### Calculated band gap and volume per atom of crystals that contain sodium

The following table gathers 13 crystals that contain sodium. For each of them, the band gap and volume per atom were obtained by calculation with PBE+D3 in CP2K 2026.2.

\begin{tabular}{lrr}
\hline
crystal & band gap (eV) & volume per atom (Å³) \\
\hline
Na4Te6CO (P-62m) & 0.000 & 29.002 \\
NaLaSbI (P4/mmm) & 0.000 & 33.762 \\
NaBi2 (cubic Laves) & 0.000 & 34.586 \\
Na5PH2 (P4/mmm) & 0.484 & 21.990 \\
NaBiS2 (I4\_1/amd) & 0.749 & 23.688 \\
NaBiSe2 (R-3m) & 1.036 & 26.966 \\
NaS (P6\_3/mmc) & 1.207 & 22.027 \\
NaLaS2 (I4\_1/amd) & 2.269 & 25.301 \\
NaAgCl2 (R-3m) & 2.429 & 22.084 \\
NaNO3 (R-3c) & 3.004 & 12.635 \\
NaLiBrCl (R3m) & 4.577 & 21.283 \\
RbNa3F4 (Imma) & 4.936 & 16.535 \\
NaCl (rock salt) & 4.989 & 22.923 \\
\hline
\end{tabular}

Taking the 3 crystals that contain chlorine on their own, we find a mean band gap of 3.998 eV. For the remaining crystals the mean is 1.369 eV. As a broad tendency, the crystals with the larger volume per atom are those with the smaller band gap, but the tendency admits exceptions. Exceptions exist, and NaLaS2 and Na5PH2 provide one. Although NaLaS2 has the larger volume per atom of the two, 25.301 Å³ against 21.990 Å³, its band gap of 2.269 eV is larger than that of Na5PH2, 0.484 eV.

With PBE+D3, calculated band gaps tend to come out smaller than the measured values.